### Mean nearest-neighbour distance, layer spacing and energy above the bulk across sheets that contain chromium

For 6 sheets that contain chromium I calculated the mean nearest-neighbour distance, layer spacing and energy above the bulk with MACE-MPA-0+D3(BJ), using MACE, and collected the results below.

| crystal | form | mean nearest-neighbour distance (Å) | layer spacing (Å) | energy above the bulk (J/m²) |
|---|---|---|---|---|
| CrI3 | 2 layers | 2.7106 | 6.582 | 0.3 |
| CrGeTe3 | 2 layers | 2.5957 | 6.624 | 0.5 |
| Cr2SiGeTe6 | 4 layers | 2.5560 | 6.694 | 0.5 |
| CrBr2 | 2 layers | 2.5329 | 6.152 | 0.3 |
| CrSiTe3 | 2 layers | 2.5246 | 6.815 | 0.4 |
| CrTeO6 | 2 layers | 1.7392 | 4.865 | 0.2 |

Crystals with a larger layer spacing mostly have a higher energy above the bulk as well, though not in every case. CrSiTe3 and CrGeTe3 go against this. CrSiTe3 has the larger layer spacing of the two (6.815 Å against 6.624 Å), yet its energy above the bulk is lower: 0.4 J/m² against 0.5 J/m². The largest layer spacing belongs to CrSiTe3 (6.815 Å), the smallest to CrTeO6 (4.865 Å).